The table holds electron affinity and ionisation energy for 14 single layers that contain tellurium. The values come from r2SCAN+rVV10 calculations run in VASP. Relaxation of the structures was done first, with r2SCAN.

\begin{tabular}{lrr}
\hline
crystal & electron affinity (eV) & ionisation energy (eV) \\
\hline
ZrHf3Te2Se4S2 & 4.898 & 5.32 \\
HfTe2 & 4.771 & 4.86 \\
ZrHfTeSe2S & 4.955 & 5.35 \\
WTe2 & 3.800 & 4.91 \\
W2Te3S & 3.809 & 4.97 \\
Hf4Te5Se3 & 4.769 & 4.93 \\
Hf3Te2Se3S & 4.763 & 5.15 \\
Zr3HfTe2Se4S2 & 4.993 & 5.38 \\
Zr2TeSe2S & 5.024 & 5.40 \\
Zr4Te5Se3 & 4.944 & 4.99 \\
MoTeSe & 3.922 & 5.24 \\
Zr3Te2Se3S & 4.940 & 5.25 \\
Hf2TeSe2S & 4.831 & 5.29 \\
ScTeCl & 4.933 & 7.26 \\
\hline
\end{tabular}

The tendency is clear but not strict: a higher ionisation energy usually means a larger electron affinity. The tendency fails for Hf2TeSe2S and Zr4Te5Se3. Although Hf2TeSe2S has the higher ionisation energy (5.29 eV against 4.99 eV), its electron affinity is smaller (4.831 eV against 4.944 eV). Nearly equal ionisation energy does not mean nearly equal electron affinity. For MoTeSe and Hf2TeSe2S the ionisation energy is 5.24 eV and 5.29 eV, the electron affinity 3.922 eV and 4.831 eV. Ionisation energy ranges from 4.86 eV for HfTe2 to 7.26 eV for ScTeCl.